The defect formation energy and maximum shift of a host atom of 12 point defects in crystals that contain carbon are given in the table. All of them were obtained from calculations with PBEsol in VASP.

| crystal | crystal structure | defect | defect formation energy (eV) | max. shift of a host atom (Å) |
|---|---|---|---|---|
| KAgMo2C2 | P-6m2 | Ag interstitial, cell of 25 atoms | 1.27 | 0.93 |
| Si9GeC2 | Pm | Ge-on-C antisite (site 2 of 2), cell of 24 atoms | 0.51 | 0.33 |
| HfTiCN | R3m | O interstitial, cell of 29 atoms | 0.68 | 0.29 |
| MoSiC2 | R3m | Si interstitial, cell of 29 atoms | 0.52 | 0.28 |
| VAlC2 | R3m | H interstitial, cell of 29 atoms | 0.15 | 0.17 |
| Zr2Hf3CN4 | Cm | Hf vacancy (site 2 of 3), cell of 29 atoms | 4.27 | 0.15 |
| HfTiC2 | P4/mmm | Ti vacancy, cell of 31 atoms | 8.73 | 0.14 |
| Ta2Mo2CN3 | P3m1 | Mo vacancy (next to 6 N), cell of 31 atoms | 2.01 | 0.14 |
| ZrHf5C6 | C2/m | Hf vacancy (site 1 of 3), cell of 23 atoms | 9.95 | 0.10 |
| ZrNb2CN2 | I4/mmm | Zr vacancy, cell of 29 atoms | 4.46 | 0.09 |
| ZrHf3CN3 | Pmm2 | Zr vacancy, cell of 31 atoms | 4.45 | 0.07 |
| TiAlWC | P-6m2 | Al vacancy (next to 6 Al and 6 W), cell of 31 atoms | 2.29 | 0.05 |

Of the crystals in the table, the Ag interstitial in KAgMo2C2 has the largest maximum shift of a host atom (0.93 Å) and the Al vacancy in TiAlWC the smallest maximum shift of a host atom (0.05 Å). There is a tendency for a larger maximum shift of a host atom to go with a lower defect formation energy. It is a tendency, not a strict rule. The tendency does not hold for the Ag interstitial in KAgMo2C2 and the H interstitial in VAlC2. Although the Ag interstitial in KAgMo2C2 has a larger maximum shift of a host atom (0.93 Å against 0.17 Å), its defect formation energy (1.27 eV) is higher than that of the H interstitial in VAlC2 (0.15 eV).

These are neutral defects, with energies given for exchange of atoms with the pure elements.